# Mean nearest-neighbour distance, density of states near the Fermi level, work function and surface energy of films that contain copper

This page collects calculated values of mean nearest-neighbour distance, density of states near the Fermi level, work function and surface energy for 13 films that contain copper. All calculations were carried out in VASP 6.6.1 with PBEsol.

\begin{tabular}{lrrrrrr}
\hline
crystal & crystal structure & film & mean nearest-neighbour distance (Å) & DOS within 0.2 eV of the Fermi level (states/eV per atom) & work function (eV) & surface energy (J/m²) \\
\hline
CoCuSiGe(010) & Pmc2\_1 & 11.5 Å & 2.31 & 0.54 & 4.075 & 1.72 \\
AlCu(11-20) & R-3m & 9.6 Å & 2.53 & 0.39 & 4.359 & 1.31 \\
YCuAs2(100) & P4/nmm & 3.9 Å & 2.55 & 0.27 & 4.381 & 1.15 \\
ZnCu6(11-20) & R-3m & 5.1 Å & 2.45 & 0.36 & 4.467 & 1.75 \\
AlCuTe2(11-20) & R-3m & 5.9 Å & 2.69 & 0.42 & 4.512 & 0.64 \\
CuAg2Sn(010) & P2\_1/m & 6.9 Å & 2.73 & 0.32 & 4.544 & 0.86 \\
Al2Cu(110) & antifluorite & 8.1 Å & 2.49 & 0.48 & 4.671 & 1.47 \\
CuIr(11-20) & WC type & 8.0 Å & 2.53 & 1.08 & 4.699 & 2.50 \\
NiCu4(10-11) & R-3m & 4.3 Å & 2.41 & 0.59 & 4.713 & 2.03 \\
CuSnO2(100) & P4/nmm & 5.7 Å & 2.02 & 0.40 & 4.787 & 0.55 \\
NiCu(110) & P4/nmm & 3.5 Å & 2.38 & 1.39 & 4.962 & 2.23 \\
Ni2Cu3(110) & I4/mmm & 3.5 Å & 2.39 & 1.22 & 4.968 & 2.15 \\
Co2CuPt(110) & Pmmm & 6.3 Å & 2.46 & 1.16 & 5.227 & 2.00 \\
\hline
\end{tabular}

The work functions and densities of states near the Fermi level broadly follow each other: where the work function is larger, the density of states near the Fermi level is mostly higher too. CuAg2Sn(010) and CoCuSiGe(010) run counter to this tendency. CuAg2Sn(010) has the larger work function of the two, 4.544 eV against 4.075 eV, but a lower density of states near the Fermi level, 0.32 states/eV per atom against 0.54 states/eV per atom.

For the 3 entries that contain nickel, the work function averages 4.881 eV. The corresponding mean for the other entries is 4.572 eV. The work functions range from 4.075 eV for CoCuSiGe(010) to 5.227 eV for Co2CuPt(110). For CuIr(11-20) the work function is 4.699 eV and the density of states near the Fermi level 1.08 states/eV per atom. For NiCu4(10-11) the values are 4.713 eV and 0.59 states/eV per atom, so only the density of states near the Fermi level differs appreciably.